The following table contains calculated change in volume per atom and density of states near the Fermi level for 19 nickel-doped crystals. The calculations used PBEsol as implemented in VASP 6.6.1.

```
crystal     crystal structure                                                               defect  change in volume (%)  DOS within 0.4 eV of the Fermi level (states/eV per atom)
CoRuSi                  P-62m                                           Ni-doped, cell of 27 atoms                 −0.77                                                       1.13
Fe                        bcc                                           Ni-doped, cell of 32 atoms                  0.37                                                       0.97
MgAuPd6                P4/mmm                                           Ni-doped, cell of 32 atoms                 −0.73                                                       0.92
TiPd2                  I4/mmm                                           Ni-doped, cell of 27 atoms                 −0.97                                                       0.67
LaRuSi                 P4/nmm                                           Ni-doped, cell of 24 atoms                 −1.16                                                       0.63
AuSbTe2                   R3m                                           Ni-doped, cell of 28 atoms                 −1.63                                                       0.57
CoP                      Pnma                                           Ni-doped, cell of 32 atoms                  0.43                                                       0.50
Al4CuRu                  I422                                           Ni-doped, cell of 24 atoms                  0.15                                                       0.50
BaCu2As2               I4/mmm                                           Ni-doped, cell of 25 atoms                 −0.47                                                       0.45
In3Ag                P6_3/mmc                                           Ni-doped, cell of 24 atoms                 −2.43                                                       0.43
GaInPt           half-Heusler                                           Ni-doped, cell of 24 atoms                 −1.67                                                       0.43
CoSi2                  I4/mmm  Ni-doped, −0.8% biaxial strain in the (001) plane, cell of 24 atoms                 −0.14                                                       0.42
LiAl2AgPd4               R-3m                                           Ni-doped, cell of 32 atoms                 −1.50                                                       0.42
Al6Cu2Ru                P-3m1                                           Ni-doped, cell of 36 atoms                 −0.53                                                       0.39
In4CuAg                  I422                                           Ni-doped, cell of 24 atoms                 −0.88                                                       0.38
YGa5Co                 P4/mmm                                           Ni-doped, cell of 28 atoms                  0.44                                                       0.36
SnP                 rock salt                                           Ni-doped, cell of 32 atoms                 −1.25                                                       0.34
Cu2Sb                  P4/nmm                                           Ni-doped, cell of 24 atoms                 −0.94                                                       0.32
Hg4Pt                   Im-3m                                           Ni-doped, cell of 25 atoms                 −1.85                                                       0.21
```

Ni-doped YGa5Co has the largest change in volume per atom in the table, 0.44 %. The smallest value, −2.43 %, belongs to Ni-doped In3Ag. Among the crystals listed, the density of states near the Fermi level gives no clear indication of the change in volume per atom. The mean change in volume per atom is −0.01 % for the 4 crystals that contain cobalt and −1.03 % for the rest.